GPAW calculations with r2SCAN give the densities of states near the Fermi level listed here for 15 crystals that contain silicon. All geometries come from an earlier relaxation with PBEsol. The atomic mass column is taken from the chemical formula alone.

```
crystal            mean atomic mass (u)  DOS within 0.2 eV of the Fermi level (states/eV per atom)
Si3Pb (P-4m2)                     72.86                                                       0.04
Si3Ge2C (Imm2)                    40.25                                                       0.07
WMoSi3Ge (Cm)                     72.78                                                       0.08
WMoSi2Ge2 (C2/m)                  80.20                                                       0.09
WSiGe (I4mm)                      94.85                                                       0.11
Co2Pt2Si3Ge (Pm)                  83.11                                                       0.20
TiNbSi4 (F222)                    42.19                                                       0.24
NiPdSi2 (Pmc2_1)                  55.32                                                       0.26
TiSi2C3 (P3m1)                    23.34                                                       0.31
TiPtSi2 (Pmn2_1)                  74.78                                                       0.39
Pd4SiGe (P-6m2)                   87.73                                                       0.43
Re2SiGe (P2_1)                   118.28                                                       0.66
VCrSi2 (P2_1)                     39.78                                                       0.67
Ti3Co3SiGe2 (P-6)                 54.86                                                       0.68
LaRu3Si2 (P6/mmm)                 83.05                                                       0.84
```

Sorting by the mean atomic mass leaves the density of states near the Fermi level without a clear pattern. A similar mean atomic mass need not mean a similar density of states near the Fermi level. NiPdSi2 has 55.32 u and 0.26 states/eV per atom, Ti3Co3SiGe2 has 54.86 u and 0.68 states/eV per atom. Of all crystals here, LaRu3Si2 has the highest density of states near the Fermi level and Si3Pb the lowest.